## Data brief: formation energy and Debye temperature of crystals of space group Pm-3m

Calculated values of formation energy and Debye temperature are given for 13 crystals of space group Pm-3m. The calculations used LDA in CP2K 2026.2. Unlike the other columns, the mean atomic mass comes from the formula alone.

| crystal | formation energy (eV/atom) | elastic Debye temperature (K) | mean atomic mass (u) |
|---|---|---|---|
| CaB6 | −0.395 | 906.4 | 15 |
| Sc3AlN4 | −2.106 | 958.9 | 27 |
| Ti4CN3 | −1.964 | 1016.9 | 31 |
| Cr3AlN | −0.515 | 683.1 | 39 |
| Ca3AsCl3 | −2.209 | 365.5 | 43 |
| Ca3SbCl3 | −2.053 | 317.4 | 50 |
| Zr4CN3 | −1.969 | 715.7 | 52 |
| Ti3CdC | −0.526 | 575.8 | 54 |
| Ca3AsBr3 | −2.072 | 294.5 | 62 |
| Ca4TeSe3 | −1.995 | 324.8 | 66 |
| Ca4Te3Se | −1.814 | 282.7 | 78 |
| Ca3AsI3 | −1.757 | 243.0 | 82 |
| SnPb3S4 | −0.570 | 253.2 | 109 |

The highest Debye temperature belongs to Ti4CN3 and the lowest Debye temperature to Ca3AsI3. Where the mean atomic mass is higher, the Debye temperature is mostly lower. For Ti4CN3 and CaB6 the order is different: Ti4CN3 has the higher mean atomic mass (31 u versus 15 u), while its Debye temperature (1016.9 K) is higher than that of CaB6 (906.4 K).